# Density of states near the Fermi level and maximum atomic spin moment for a set of crystals of space group P-4m2

For 11 crystals of space group P-4m2, the density of states near the Fermi level and maximum atomic spin moment were calculated with WC using FLEUR MaX-R8.1. The results are given below. Prior to these calculations, the structures were relaxed with PBEsol.

| crystal | DOS within 0.2 eV of the Fermi level (states/eV per atom) | max. spin moment of an atom (μB) |
|---|---|---|
| MnCo4Ni3 | 0.98 | 2.92 |
| NbCo3Cu3Os | 1.11 | 0.86 |
| Li2CrSe2 | 0.41 | 3.43 |
| MnCo3Ni3Pt | 1.50 | 2.58 |
| V2Cu3Ir3 | 0.92 | 0.79 |
| NbVO4 | 0.30 | 1.54 |
| V2CoNiSi2 | 1.09 | 0.13 |
| FeCo4Ni3 | 0.84 | 2.69 |
| Co4Ni3Cu | 1.11 | 1.66 |
| Co3Ni3PtW | 1.07 | 0.92 |
| FeCo3Ni3Pt | 1.13 | 2.63 |

Li2CrSe2 shows the largest maximum atomic spin moment, 3.43 μB, while V2CoNiSi2 shows the smallest maximum atomic spin moment, 0.13 μB. In these data, the maximum atomic spin moment gives no clear indication of the density of states near the Fermi level. The 3 crystals that contain vanadium have a mean maximum atomic spin moment of 0.82 μB, the others one of 2.21 μB.